## Calculated maximum zone-centre phonon frequency without LO shift and elastic constant C33 of crystals of space group P3m1

Calculations with PBEsol in VASP supply the maximum zone-centre phonon frequency without LO shift and elastic constant C33 of 9 crystals of space group P3m1, and these values make up the table below.

| crystal | max. phonon at Γ, no LO shift (cm⁻¹) | C33 (GPa) |
|---|---|---|
| Al2Ga4Sb3As3 | 328.5 | 118.8 |
| ZnSnAsP | 320.1 | 122.3 |
| Zn3Cd3Se5S | 313.7 | 108.0 |
| ZrWN | 561.9 | 440.7 |
| Hf2TiC2N | 673.0 | 512.3 |
| Cd2HgSeS2 | 286.3 | 90.7 |
| ZnBeS2 | 564.6 | 191.2 |
| Hg3TeS2 | 267.9 | 84.2 |
| MgZn2SeS2 | 356.1 | 117.4 |

A higher elastic constant C33 is generally accompanied by a higher maximum zone-centre phonon frequency without LO shift in this table. Consider, as a counterexample, ZnSnAsP and MgZn2SeS2. The elastic constant C33 is 122.3 GPa for ZnSnAsP and 117.4 GPa for MgZn2SeS2, whereas the maximum zone-centre phonon frequency without LO shift is 320.1 cm⁻¹ and 356.1 cm⁻¹, so the maximum zone-centre phonon frequency without LO shift of ZnSnAsP is lower despite its higher elastic constant C33. The elastic constant C33 ranges from 84.2 GPa for Hg3TeS2 to 512.3 GPa for Hf2TiC2N. If we separate the 5 crystals that contain sulfur from the rest, we find a mean elastic constant C33 of 118.3 GPa for them and of 298.5 GPa for the others.